**Table of Fermi velocities for crystals that contain gallium**

The following Fermi velocities of 12 crystals that contain gallium were calculated with FLEUR MaX-R8.1 at the PBE level. The geometries were relaxed with PBEsol prior to these calculations. Mean atomic masses are taken from the formulas, not from the calculations.

| crystal | mean Fermi velocity (×10⁵ m/s) | mean atomic mass (u) |
|---|---|---|
| ZnGa3 (Cu3Au type) | 15.4 | 69 |
| GaCu2 (I4/mmm) | 10.7 | 66 |
| GaInTe2 (R-3m) | 9.2 | 110 |
| CaGa2 (P6/mmm) | 7.3 | 60 |
| GaTlBi2 (P-4m2) | 6.3 | 173 |
| GaBi (P4/nmm) | 6.2 | 139 |
| BaGaAg2 (R-3m) | 5.6 | 106 |
| GaN (WC type) | 5.0 | 42 |
| TaGa (P6_3/mmc) | 3.8 | 125 |
| GaMoAs (I4mm) | 3.6 | 80 |
| NbGa3 (I4/mmm) | 3.5 | 76 |
| GaCuO2 (P3m1) | 1.3 | 41 |

The Fermi velocity and the mean atomic mass show no clear relation in this table. Among these crystals, the highest Fermi velocity belongs to ZnGa3 and the lowest Fermi velocity to GaCuO2.